The values in the table were not taken from experiment but calculated with HSE06 in the unnamed code: they gave the minimum direct gap, formation energy and volume per atom of 15 crystals of space group P3m1.

| crystal | minimum direct gap (eV) | formation energy (eV/atom) | volume per atom (Å³) |
|---|---|---|---|
| GaB2SbAs2 | 1.0 | 0.052 | 18.0 |
| Al2Ga4Sb3P3 | 0.2 | -0.304 | 24.6 |
| In4AsP3 | 1.1 | -0.332 | 26.4 |
| AlIn5As3P3 | 1.1 | -0.379 | 26.1 |
| RbGaSbH | 1.3 | -0.382 | 26.7 |
| Ga6SbAs4P | 0.4 | -0.397 | 23.5 |
| HgZnTe2 | 0.8 | -0.427 | 32.1 |
| Al2GaSbAs2 | 0.7 | -0.431 | 25.0 |
| Al6SbAs4P | 1.3 | -0.552 | 23.5 |
| MgHgTe2 | 1.0 | -0.652 | 34.6 |
| Mg2CdHgTe4 | 1.3 | -0.735 | 34.6 |
| AlAgS2 | 2.9 | -0.834 | 18.4 |
| MgHgS2 | 1.7 | -0.903 | 24.3 |
| MgCdS2 | 3.0 | -1.179 | 24.1 |
| MgZnS2 | 3.6 | -1.262 | 21.3 |

The formation energy was highest for GaB2SbAs2 and lowest for MgZnS2, with values of 0.052 eV/atom and -1.262 eV/atom. The table showed a tendency for the formation energy to be lower in crystals whose minimum direct gap was larger. This did not hold for In4AsP3 and Al2GaSbAs2. Although the minimum direct gap was larger for In4AsP3 (1.1 eV) than for Al2GaSbAs2 (0.7 eV), the formation energy of In4AsP3 (-0.332 eV/atom) was higher than that of Al2GaSbAs2 (-0.431 eV/atom). With only one element exchanged for its heavier group partner at each step, the formation energy went up every time: MgZnS2 -1.262 eV/atom, MgCdS2 -1.179 eV/atom, MgHgS2 -0.903 eV/atom.